Below are 6 crystals of space group P-6m2 that contain palladium. The mean nearest-neighbour distance, lattice parameter c, net spin moment per atom and degree of spin polarisation near the Fermi level shown for them are PBE results from Quantum ESPRESSO.

\begin{tabular}{lrrrr}
\hline
crystal & mean nearest-neighbour distance (Å) & c (Å) & net moment per atom (μB) & degree of spin polarisation (\%) \\
\hline
Ni5Pd & 2.49 & 12.366 & 0.6 & 82.21 \\
Fe2CoPd & 2.53 & 8.378 & 1.9 & 75.00 \\
Co2NiPd & 2.50 & 8.336 & 1.2 & 70.44 \\
CoNi2Pd & 2.49 & 8.299 & 0.9 & 71.12 \\
Co3Pd & 2.50 & 8.272 & 1.4 & 70.92 \\
Mn2CoPd & 2.56 & 8.233 & 2.3 & 20.97 \\
\hline
\end{tabular}

In the table, Mn2CoPd has the largest net spin moment per atom. That value is 2.3 μB. At the other end sits Ni5Pd, with 0.6 μB. Put the net spin moment per atom next to the mean nearest-neighbour distance. Where the net spin moment per atom is larger, the mean nearest-neighbour distance is mostly larger as well. Now split the table. 3 crystals contain nickel. Their mean net spin moment per atom is 0.9 μB. The others average 1.9 μB.